Young's modulus, elastic constant C11 and density calculated for crystals of space group Fd-3m

UPET 0.3.1 calculations at the PET-OMat-S level were carried out for 17 crystals of space group Fd-3m, and the resulting Young's modulus, elastic constant C11 and density are tabulated below.

```
crystal   Young's modulus (GPa)  C11 (GPa)  density (g/cm³)
Sn3N4                    235.25      237.8            7.174
Hg2Re2O7                 215.87      261.9           10.200
Co                       202.42      254.3            8.584
Mn2Re2O7                 195.90      257.5            7.417
Mg2Re2O7                 181.96      245.3            6.820
La2V2O7                  176.29      260.9            5.735
Si2C                     166.00      193.9            3.340
Pd                       154.00      210.7           10.921
CsAlO2                   117.09      116.6            4.613
RbAlO2                   108.80      112.9            3.593
KAlO2                    100.23      111.7            2.481
Zn3O4                     92.04      160.4            5.544
RbOs2S6                   75.38       94.6            4.867
AlH3                      72.15       68.0            1.065
MnS2                      68.98       77.7            3.587
GaH3                      61.35       58.5            2.377
KTlO2                     19.86       44.9            3.960
```

The elastic constant C11 is mostly higher where the Young's modulus is higher. Against this trend, the elastic constant C11 of Sn3N4 (237.8 GPa) is lower than that of La2V2O7 (260.9 GPa), even though the Young's modulus of Sn3N4 (235.25 GPa) is higher than that of La2V2O7 (176.29 GPa). The mean Young's modulus amounts to 197.91 GPa among the 3 crystals that contain rhenium and to 117.85 GPa among the rest.